For 11 point defects in crystals that contain tin, the density of states near the Fermi level and defect formation energy were calculated with PBEsol using GPAW, and the results are given in the following table.

| crystal | crystal structure | defect | DOS within 0.4 eV of the Fermi level (states/eV per atom) | defect formation energy (eV) |
|---|---|---|---|---|
| Si5GeSnC5 | P3m1 | C vacancy (site 3 of 5), cell of 35 atoms | 0.22 | 2.49 |
| Ge9Sn | R3m | Ge vacancy (site 7 of 9), cell of 29 atoms | 0.23 | 2.28 |
| Si3Sn2C | P3m1 | Si interstitial, cell of 25 atoms | 0.26 | 2.26 |
| SiGe5Sn2 | R3m | Si vacancy, cell of 31 atoms | 0.20 | 1.29 |
| MgCu4Sn | F-43m | Cu vacancy, cell of 23 atoms | 0.29 | 1.18 |
| Si2GeSn | P3m1 | Si vacancy (next to 1 Si and 3 Sn), cell of 35 atoms | 0.18 | 1.16 |
| Sn | P6_3/mmc | Sn interstitial, cell of 33 atoms | 0.21 | 1.04 |
| SiGe2Sn | R3m | Si vacancy, cell of 27 atoms | 0.22 | 0.84 |
| LiMgPtSn | F-43m | Li vacancy, cell of 31 atoms | 0.27 | 0.48 |
| Si3GeSnC3 | P3m1 | H interstitial, cell of 33 atoms | 0.10 | 0.22 |
| TiSn3Se4S4 | C2/m | Sn-on-Se antisite, cell of 24 atoms | 0.29 | 0.11 |

The density of states near the Fermi level and the defect formation energy did not appear to be related in any clear way for these crystals. The defects considered here were neutral. Their energies were calculated for atoms exchanged with the pure elements.